This page collects 11 crystals that contain nitrogen together with their mean nearest-neighbour distance, shear modulus and bulk modulus, which we calculated with MACE-MPA-0 using MACE.

```
crystal,structure,mean nearest-neighbour distance (Å),shear modulus (GPa),bulk modulus (GPa)
ScAlIn2N4,C2/m,2.19,105.17,187
Hf4Ti4CN7,Amm2,2.17,150.67,263
Hf4VCr2N7,C2/m,2.15,99.80,221
ZrCrN2,P-6m2,2.14,85.61,202
VMoN2,Pmm2,2.12,146.77,339
HfV5CN5,P3m1,2.11,114.50,274
TiNbMo2N4,Cm,2.09,84.90,286
TiCrN2,P4/mmm,2.05,87.04,210
Ta2RuCN2,Cm,2.02,66.86,196
Ge3N4,P31c,1.85,80.01,161
Ca2CdC3N6,C2/m,1.54,23.31,75
```

Crystals with a larger mean nearest-neighbour distance mostly have a higher shear modulus as well, although the trend is not strict. The tendency does not hold for ScAlIn2N4 and VMoN2. Although the mean nearest-neighbour distance of ScAlIn2N4 is larger (2.19 Å against 2.12 Å), its shear modulus is lower than that of VMoN2 (105.17 GPa against 146.77 GPa). Although the mean nearest-neighbour distance of ZrCrN2 (2.14 Å) is almost equal to that of VMoN2 (2.12 Å), the two crystals differ markedly in shear modulus: 85.61 GPa against 146.77 GPa.